Elastic constant C11 and elastic constant C12 in a set of crystals of space group P4/mmm

The values in the following table are elastic constant C11 and elastic constant C12 for 12 crystals of space group P4/mmm, all computed with SevenNet-0 in SevenNet.

```
crystal    C11 (GPa)  C12 (GPa)
LuYSn6         58.90      60.70
In6Ni          60.43      45.54
LiInO         127.42      33.14
TiAl2Cu       157.86      97.19
Mn6GaPbC2     179.36      79.01
Al2CuPt       196.05     118.56
ZrHfGe2O6     233.68     183.21
MnCoNi6       245.65     149.51
BaNb2PbO6     245.87     141.40
CsYTi2O6      255.78     127.49
Fe5Ni2Pt3     280.18     133.81
NiMo          359.48     170.98
```

The elastic constant C12 is highest for ZrHfGe2O6, with 183.21 GPa, and lowest for LiInO, with 33.14 GPa. Broadly, a higher elastic constant C11 comes with a higher elastic constant C12 in this table, although the pattern is not strict. For Fe5Ni2Pt3 and ZrHfGe2O6 the order is different: Fe5Ni2Pt3 has the higher elastic constant C11 (280.18 GPa versus 233.68 GPa), while its elastic constant C12 (133.81 GPa) is lower than that of ZrHfGe2O6 (183.21 GPa).